## Results for crystals that contain scandium: birefringence, elastic constant C12 and refractive index

Below are birefringence, elastic constant C12 and refractive index of 9 crystals that contain scandium. All values come from r2SCAN calculations run in the unnamed code.

```
crystal       structure  birefringence, extraordinary less ordinary index  C12 (GPa)  long-wavelength refractive index
Sc2InN3           P-3m1                                             -0.05        112                             2.894
ScAlO3              R3c                                             -0.06        181                             1.976
ScInN2             R-3m                                             -0.07        115                             2.851
ScN         zinc blende                                              0.00        133                             2.462
ScAl3Ga2N6         P3m1                                              0.00        124                             2.240
ScAlGa2N4         P-42m                                             -0.02        153                             2.350
ScGaO3              R3c                                             -0.05        176                             2.067
ScInO3              R3c                                             -0.06        157                             2.087
MgSc2HfO6            R3                                             -0.06        146                             2.016
```

Crystals with a higher elastic constant C12 mostly have a lower refractive index. ScInO3 and MgSc2HfO6 run against this: ScInO3 has the higher elastic constant C12 (157 GPa against 146 GPa), yet its refractive index is higher, 2.087 against 2.016. The elastic constant C12 ranges from 112 GPa for Sc2InN3 to 181 GPa for ScAlO3. Crystals that contain oxygen, 4 in all, show a mean elastic constant C12 of 165 GPa. For the others the mean is 127 GPa.